**Overview of density and volume per atom in crystals of space group C2**

For 11 crystals of space group C2, we calculated the density and volume per atom with PBE in VASP 6.6.1, and the results are collected below. Unlike the other columns, the mean atomic mass comes straight from the formula rather than from the calculations.

```
crystal    density (g/cm³)  volume per atom (Å³)  mean atomic mass (u)
AlN                    2.1                 16.02                 20.49
Ga2SnSe                5.0                 28.20                 84.28
Al3BAs4                3.9                 21.07                 48.93
Mg3CdSe4               3.8                 27.65                 62.65
HfSi2O6                3.8                 16.12                 36.74
MgZn5O6                5.0                 12.35                 37.27
Al2Ga3As5              4.5                 23.72                 63.77
Si2GeO6                3.0                 13.62                 24.98
Pd2Bi2Te               9.8                 25.75                151.68
BeCdS4                 3.3                 20.82                 41.61
Ge2Sn                  6.5                 22.56                 87.99
```

In this set, AlN has the lowest density, at 2.1 g/cm³, and Pd2Bi2Te the highest density, at 9.8 g/cm³. A higher density tends to go with a higher mean atomic mass, although not in every case.

This does not hold for MgZn5O6 and Mg3CdSe4. The density of MgZn5O6 is higher (5.0 g/cm³ against 3.8 g/cm³), but its mean atomic mass of 37.27 u is lower than the 62.65 u of Mg3CdSe4. Why is Mg3CdSe4 less dense than MgZn5O6 when its atoms are heavier? Its volume per atom is 27.65 Å³, against 12.35 Å³ for MgZn5O6, and that is what decides it.